## Data for films with (110) faces that contain gold: calculated work function, mean nearest-neighbour distance, density of states near the Fermi level and surface energy

The table below lists the work function, mean nearest-neighbour distance, density of states near the Fermi level and surface energy of 7 films with (110) faces that contain gold. All values were calculated with PBE in Quantum ESPRESSO.

```
crystal       crystal structure    film  work function (eV)  mean nearest-neighbour distance (Å)  DOS within 0.2 eV of the Fermi level (states/eV per atom)  surface energy (J/m²)
AgAu(110)                P4/mmm  12.3 Å                 4.6                               2.8917                                                       0.30                  0.890
Au(110)                     fcc  13.2 Å                 5.0                               2.8696                                                       0.33                  0.941
In4Au(110)                 Ccce  11.4 Å                 4.0                               2.8450                                                       0.40                  0.434
AuPd(110)             CsCl type  13.7 Å                 5.3                               2.7801                                                       0.75                  1.146
CrAu4(110)                 I4/m   4.6 Å                 5.1                               2.7587                                                       0.54                  0.970
CuAu(110)                P4/mmm   8.1 Å                 4.9                               2.7049                                                       0.31                  1.135
Ni2AuIr(110)               Pmmm   8.7 Å                 5.2                               2.5577                                                       1.45                  1.564
```

Of the crystals listed, Ni2AuIr(110) has the highest surface energy, at 1.564 J/m², and In4Au(110) has the lowest surface energy, at 0.434 J/m². The work function and the surface energy tend to go together here. Where the work function is larger, the surface energy is mostly higher as well. Compare Au(110) with CuAu(110): the work function of Au(110) is larger (5.0 eV against 4.9 eV), while its surface energy is lower (0.941 J/m² against 1.135 J/m²). This runs against the tendency.